Calculated substitution energy and distance to the site's neighbours for point defects in crystals that contain cadmium

Listed below are 8 point defects in crystals that contain cadmium together with their substitution energy and distance to the site's neighbours. The values come from PET-OMat-S calculations performed in UPET.

| crystal | crystal structure | defect | substitution energy (eV) | mean distance to neighbours (Å) |
|---|---|---|---|---|
| TiCdCl6 | – | Hf-doped, sheet, cell of 32 atoms | −1.679 | 2.4697 |
| MgCdTe2 | P-4m2 | Se-doped, cell of 32 atoms | −0.452 | 2.6784 |
| Cd4Se3S | P-43m | Cl-doped, cell of 32 atoms | −0.357 | 2.8871 |
| CdSnSe2 | P4/mmm | Ga-doped, cell of 32 atoms | 0.140 | 3.0665 |
| CdCl2 | – | Br-doped, sheet, cell of 36 atoms | 0.386 | 2.7998 |
| Li2CdPd | Heusler | Ga-doped, cell of 32 atoms | 0.531 | 2.7434 |
| Cd2TeSe | P-4m2 | As-doped, −2.4% biaxial strain in the (001) plane, cell of 32 atoms | 1.059 | 2.5932 |
| CdSiP2 | I-42d | Se-doped, cell of 40 atoms | 2.047 | 2.6818 |

The substitution energies and distances to the site's neighbours listed here do not follow each other in any evident way. The largest distance to the site's neighbours in the table belongs to Ga-doped CdSnSe2 (3.0665 Å), and the smallest to Hf-doped TiCdCl6 (2.4697 Å). Averaged over the 3 crystals that contain selenium, the distance to the site's neighbours is 2.8489 Å. The remaining crystals average 2.6746 Å. The defects are neutral, and their energies refer to atoms exchanged with the pure elements.